Calculated formation energy, elastic constant C11 and elastic constant C13 of crystals of space group I-4m2

The table lists the formation energy, elastic constant C11 and elastic constant C13 of 17 crystals of space group I-4m2. All values were calculated with MACE-MPA-0 in MACE.

| crystal | formation energy (eV/atom) | C11 (GPa) | C13 (GPa) |
|---|---|---|---|
| Zn3Te2S | -0.55 | 82.5 | 39.8 |
| GaIn4As4P | -0.25 | 94.4 | 47.9 |
| In3As2P | -0.24 | 95.3 | 49.0 |
| ZrHfSi2S8 | -0.97 | 104.2 | 64.8 |
| In3AsP2 | -0.24 | 105.0 | 52.8 |
| SmGa2FeNi | -0.40 | 110.5 | 65.9 |
| SrMnCoAs2 | -0.61 | 125.1 | 50.2 |
| Al4GaAs3P2 | -0.50 | 145.8 | 70.2 |
| ZnGaCuIr | -0.23 | 211.2 | 148.3 |
| NaLiLu2O4 | -3.08 | 239.2 | 66.7 |
| Si3GeC2 | 0.04 | 243.7 | 111.0 |
| YScIn2N4 | -0.75 | 265.2 | 124.4 |
| AlB2PN2 | -0.62 | 313.7 | 120.1 |
| Hf2Ti2CN | -0.95 | 344.4 | 106.9 |
| MnMoN | -0.28 | 405.7 | 60.0 |
| TaNbGa2O8 | -2.41 | 411.5 | 129.0 |
| Ti2Mo2CN | -0.57 | 417.9 | 107.7 |

The highest elastic constant C13 belongs to ZnGaCuIr, with 148.3 GPa. The lowest elastic constant C13 belongs to Zn3Te2S, with 39.8 GPa. In most cases, a higher elastic constant C11 goes with a higher elastic constant C13. There may be exceptions.

An exception is MnMoN. Its elastic constant C11 is higher than that of ZnGaCuIr, at 405.7 GPa against 211.2 GPa. Its elastic constant C13 is lower, though, at 60.0 GPa against 148.3 GPa. SrMnCoAs2 and ZrHfSi2S8 do not follow the trend either. The elastic constant C13 of SrMnCoAs2 (50.2 GPa) is lower than the elastic constant C13 of ZrHfSi2S8 (64.8 GPa). This is even though the elastic constant C11 of SrMnCoAs2 (125.1 GPa) is higher than that of ZrHfSi2S8 (104.2 GPa). NaLiLu2O4 and Si3GeC2 have almost the same elastic constant C11, 239.2 GPa and 243.7 GPa. But their elastic constant C13 is clearly different: 66.7 GPa for NaLiLu2O4 and 111.0 GPa for Si3GeC2. Taking only the 5 crystals that contain arsenic, the mean elastic constant C13 is 54.0 GPa. Taking all the others, it is 95.4 GPa.